**Overview of transverse speed of sound, Young's modulus, longitudinal speed of sound and volume per atom for crystals of space group Pmm2**

This page gives calculated transverse speed of sound, Young's modulus, longitudinal speed of sound and volume per atom for 15 crystals of space group Pmm2. The calculations were done in SevenNet at the SevenNet-0 level.

```
crystal     transverse speed of sound (km/s)  Young's modulus (GPa)  longitudinal speed of sound (km/s)  volume per atom (Å³)
GeSn2Pb                                1.075                     20                               2.688                  35.4
In2CuAg4Au                             1.063                     34                               3.159                  18.2
YZrHf2                                 1.056                     29                               3.222                  24.6
ZnCd2TeSeS                             1.637                     38                               3.493                  28.4
Al5InAs6                               2.726                     76                               5.053                  24.4
GaIn7N8                                2.803                    135                               5.343                  15.6
ZrTiW2Si4                              2.387                    128                               5.427                  15.8
AlGaPN                                 3.100                     95                               5.998                  15.7
WMoN2                                  2.710                    248                               6.087                  10.4
BaSrZr2O6                              3.679                    191                               6.638                  15.1
Ba2SrZr3O9                             3.749                    202                               6.677                  15.2
WMo3C4                                 3.654                    364                               7.283                  10.5
Sc7GaN8                                3.721                    134                               7.676                  14.3
NbVN2                                  3.890                    286                               7.974                  10.2
TiMoN2                                 4.099                    325                               8.677                  10.0
```

The volume per atom ranges from 10.0 Å³ for TiMoN2 up to 35.4 Å³ for GeSn2Pb. On the whole, the Young's modulus and the volume per atom move in opposite directions: a higher Young's modulus tends to come with a smaller volume per atom. Ba2SrZr3O9 and Sc7GaN8 do not follow this. The Young's modulus of Ba2SrZr3O9 is higher (202 GPa versus 134 GPa), but its volume per atom of 15.2 Å³ is larger than the 14.3 Å³ of Sc7GaN8. Crystals that contain molybdenum (3 of them) have a mean volume per atom of 10.3 Å³, compared with 19.4 Å³ for the others.